Below are 9 crystals of space group C222 that contain arsenic. Their formation energy and band gap come from r2SCAN calculations carried out in GPAW 26.7.0. The formula alone fixes the mean atomic mass, so this column is not a calculated result.

```
crystal,formation energy (eV/atom),band gap (eV),mean atomic mass (u)
Al6AsP5,-0.733,1.82,32.6
AlGa5As6,-0.487,1.25,68.8
Al3SbAs2,-0.487,1.28,58.8
In3As2P,-0.391,0.39,87.5
In6AsP5,-0.387,0.86,76.6
Cd3HgAs8,-0.109,0.25,94.8
CdHgAs2P2,-0.059,0.15,87.5
CdHg3As8,-0.027,0.00,109.5
AlGaInSb2As,0.043,0.00,88.3
```

Comparing any two crystals, the one with the higher formation energy usually has the smaller band gap. In6AsP5 and In3As2P go against this tendency: In6AsP5 has the higher formation energy (−0.387 eV/atom against −0.391 eV/atom), yet its band gap, 0.86 eV, is larger than that of In3As2P, 0.39 eV. Averaged over the 3 crystals that contain cadmium, the band gap is 0.13 eV. For the remaining crystals the mean is 0.93 eV.